**Data on crystals of two elements: Fermi velocity and density of states near the Fermi level**

Calculations with LDA in GPAW with local orbitals provided the Fermi velocity and density of states near the Fermi level for the 9 crystals of two elements in the following table. Before these calculations, all structures had been relaxed with PBEsol.

| crystal | structure | mean Fermi velocity (×10⁵ m/s) | DOS within 0.2 eV of the Fermi level (states/eV per atom) |
|---|---|---|---|
| TiCu | CsCl type | 2.28 | 1.427 |
| HfCu | CsCl type | 2.77 | 1.373 |
| ZrCu | CsCl type | 3.16 | 1.305 |
| V3N | P-6m2 | 2.31 | 1.075 |
| MnCo | CsCl type | 3.01 | 0.989 |
| NbCu | CsCl type | 4.30 | 0.661 |
| Cd3N | P-6m2 | 4.74 | 0.555 |
| MnTe | NiAs type | 2.86 | 0.480 |
| ZnCu | CsCl type | 13.88 | 0.240 |

In general, a higher Fermi velocity goes with a lower density of states near the Fermi level in this table, though not in every case. For ZrCu and MnTe, the tendency is reversed. Although ZrCu has the higher Fermi velocity (3.16 ×10⁵ m/s against 2.86 ×10⁵ m/s), its density of states near the Fermi level of 1.305 states/eV per atom is higher than that of MnTe, 0.480 states/eV per atom.